### Surface energy and mean nearest-neighbour distance in films that contain antimony from calculations

I calculated the surface energy and mean nearest-neighbour distance of 10 films that contain antimony with PET-MAD-S 1.6. The program used was UPET 0.3.1. The results are collected in the table.

| crystal | crystal structure | film | surface energy (J/m²) | mean nearest-neighbour distance (Å) |
|---|---|---|---|---|
| Cu2Sb(100) | P4/nmm | 7.9 Å | 0.93 | 2.537 |
| Mg4AlSb(11-20) | R-3m | 9.4 Å | 0.70 | 2.778 |
| AlSb(11-20) | wurtzite | 13.1 Å | 0.60 | 2.652 |
| BiSb(11-20) | R3m | 11.2 Å | 0.58 | 2.900 |
| Li4CuAuSb2(11-20) | R3m | 6.8 Å | 0.55 | 2.624 |
| GaIn2Sb2As(11-20) | P3m1 | 6.7 Å | 0.53 | 2.630 |
| Ga2SbAs(11-20) | R3m | 4.2 Å | 0.48 | 2.469 |
| GaInSbAs(11-20) | R3m | 4.4 Å | 0.47 | 2.513 |
| GaBSbN(11-20) | P3m1 | 5.2 Å | 0.35 | 1.767 |
| CuSbS2(010) | Pnma | 3.8 Å | 0.22 | 2.274 |

Most crystals with a higher surface energy also show a larger mean nearest-neighbour distance. This does not have to hold for every pair. One exception can be seen when Cu2Sb(100) is compared with BiSb(11-20). Cu2Sb(100) has the higher surface energy, 0.93 J/m² against 0.58 J/m². But its mean nearest-neighbour distance is smaller, 2.537 Å against 2.900 Å. Among these crystals, the mean nearest-neighbour distance is largest for BiSb(11-20), with 2.900 Å. It is smallest for GaBSbN(11-20), with 1.767 Å.